# Table of maximum atomic spin moment and volume per atom: crystals that contain tin

I ran PBE calculations in VASP for 11 crystals that contain tin and collected their maximum atomic spin moment and volume per atom in the table below.

```
crystal        structure  max. spin moment of an atom (μB)  volume per atom (Å³)
Mn5Ni8Sn3           R-3m                              3.60                 13.47
MgMn2Cu13Sn11         C2                              2.83                 18.03
Sc3Mn2Sn7           Cmmm                              2.35                 23.35
Fe5SnB2           I4/mcm                              2.08                 11.50
Na4CoSn2            C2/m                              1.47                 26.18
V4W4Si3Sn          P-43m                              1.12                 18.01
TiCo2Sn          Heusler                              1.05                 14.11
Y5CoSn3         P6_3/mcm                              0.48                 26.21
LaNiSn              Pnma                              0.00                 22.61
Lu4Co7Sn6          Im-3m                              0.00                 17.76
Ni2SnP2             Cmcm                              0.00                 16.75
```

I split the table: the 3 crystals that contain manganese average 2.93 μB in maximum atomic spin moment, the remaining ones 0.78 μB. Set side by side, the maximum atomic spin moments and volumes per atom of these crystals show no clear pattern.